### Maximum zone-centre phonon frequency without LO shift, Debye temperature and bulk modulus for a set of crystals that contain silver

The following table gathers calculated maximum zone-centre phonon frequency without LO shift, Debye temperature and bulk modulus for 15 crystals that contain silver. The calculations were performed in MACE 0.3.16 at the MACE-MPA-0 level.

```
crystal	structure	max. phonon at Γ, no LO shift (cm⁻¹)	elastic Debye temperature (K)	bulk modulus (GPa)
AgMo3	Cu3Au type	201	297	240.6
CuAgPtIr	P3m1	194	266	172.7
ScTaGa2Ag2	Pmc2_1	222	267	117.9
AlCuAg2	P4/mmm	232	272	100.5
Ag3Pd	Cu3Au type	162	242	100.2
NiAg2Hg	C2/m	172	176	84.1
Cd2Ag3BiO6	C2/m	521	234	83.3
In5Cu6Ag	P3m1	203	103	61.8
Li4AlAgAu2	R-3m	400	195	52.9
Zn3Ag3Sn2	Pm	147	144	51.9
In3AgP2Se2	P-4m2	312	206	50.7
BeAg2PbSe4	I-4	466	160	48.5
InAg7O4	C2/m	497	62	41.4
CuAgO4	Imma	575	174	34.5
TlAgTe	P-6m2	138	114	28.4
```

Of the crystals in the table, AgMo3 has the highest bulk modulus, at 240.6 GPa, and TlAgTe the lowest, at 28.4 GPa. Taken as a whole, the table shows the bulk modulus increasing with the Debye temperature, albeit not in every case. Compare CuAgO4 with In5Cu6Ag. With 174 K against 103 K, CuAgO4 has a higher Debye temperature, yet its bulk modulus of 34.5 GPa is lower than the 61.8 GPa of In5Cu6Ag.